## Computed band gap on the k-point mesh, net spin moment per atom, volume per atom and formation energy, crystals of space group P4/mbm

The table gives band gap on the k-point mesh, net spin moment per atom, volume per atom and formation energy for 9 crystals of space group P4/mbm, calculated with PBE+U in VASP 6.6.1. Zero stands for any gap under 0.1 eV.

```
crystal     gap on the k-point mesh (eV)  net moment per atom (μB)  volume per atom (Å³)  formation energy (eV/atom)
Gd2InPd2                            0.00                     0.000                 23.05                      -0.813
Eu5Ga2B8                            0.00                     2.430                 17.10                      -0.281
Gd2Pd2Pb                            0.00                     2.932                 23.53                      -0.788
Eu2Ga10Os3                          0.00                     0.000                 17.80                      -0.259
Cs3CrF7                             0.87                     0.182                 21.30                      -2.974
Cs2RbVF7                            1.99                     0.091                 20.93                      -3.122
BaY2FeO5                            2.47                     0.444                 14.08                      -3.176
Cs3FeF5                             3.83                     0.444                 24.42                      -2.787
RbK2FeF5                            3.95                     0.444                 19.01                      -2.801
```

As a rule, though with exceptions, a crystal with a higher formation energy here has a smaller band gap on the k-point mesh. One exception: Cs3FeF5 has a higher formation energy than Cs3CrF7, -2.787 eV/atom against -2.974 eV/atom, but a larger band gap on the k-point mesh, 3.83 eV against 0.87 eV. The 3 crystals that contain iron have a mean band gap on the k-point mesh of 3.42 eV. The others average 0.48 eV. Calculations of this kind do not show whether all of these crystals can be made. Some exist only on paper.